Lattice parameter a, elastic constant C44 and Young's modulus of crystals with the zinc-blende structure

Calculations with MACE-MPA-0 in MACE 0.3.16 supply the lattice parameter a, elastic constant C44 and Young's modulus of 17 crystals with the zinc-blende structure, which the following table sets side by side.

```
crystal   a (Å)  C44 (GPa)  Young's modulus (GPa)
SiC      4.3865        228                    384
MgO      4.6036         82                    134
TiC      4.7122         70                    160
CdO      5.1503         30                     50
BeSe     5.2188         59                    119
CuCl     5.4317         13                     26
ZnS      5.4477         47                     81
SiGe     5.5787         54                    108
GaAs     5.7391         46                     85
CuBr     5.7466         16                     32
HgS      6.0101         24                     41
SiSn     6.0214         32                     70
GaSb     6.2032         36                     65
AlSb     6.2085         32                     65
CdSe     6.2349         19                     34
MgTe     6.4887         16                     31
HgTe     6.6685         21                     39
```

SiC has the highest elastic constant C44 in the table, 228 GPa, while CuCl has the lowest, 13 GPa. Where the elastic constant C44 is higher, the Young's modulus tends to be higher too. Compare GaSb with SiSn. The elastic constant C44 is higher for GaSb, 36 GPa against 32 GPa, and still the Young's modulus of GaSb is lower: 65 GPa against 70 GPa. The 3 crystals that contain silicon have a mean elastic constant C44 of 105 GPa, while the others average 36 GPa.